# Table of band gaps for crystals that contain cadmium

For 8 crystals that contain cadmium I ran LDA calculations in PySCF to get the band gaps. The values are in the table. Geometries: relaxed earlier with r2SCAN, then kept fixed for these calculations. The mean atomic mass is fixed by the formula, so it is not part of the calculated results.

| crystal | mean atomic mass (u) | band gap (eV) |
|---|---|---|
| Ca2CdO3 (P-3m1) | 40.1 | 2.3 |
| Cs2CdPbCl6 (P4/mmm) | 79.8 | 1.1 |
| Cs2CdPbBr3Cl3 (Pmmm) | 93.1 | 0.9 |
| Cd4Se3S (P-43m) | 89.8 | 0.4 |
| CdPb3 (Cu3Au type) | 183.5 | 0.0 |
| La3Cd2Hg (P-3m1) | 140.4 | 0.0 |
| Cd2SeS (P4/mmm) | 84.0 | 0.0 |
| Cd2TeSe (P3m1) | 107.8 | 0.0 |

I see a tendency for the mean atomic mass to be lower where the band gap is larger. I note Cs2CdPbBr3Cl3 as an exception. Against Cd2SeS, it has the larger band gap (0.9 eV against 0.0 eV), while its mean atomic mass is higher (93.1 u against 84.0 u). Averaged over the 3 crystals that contain selenium, the band gap is 0.1 eV. For the rest it is 0.9 eV. Band gaps from LDA are usually smaller than measured ones.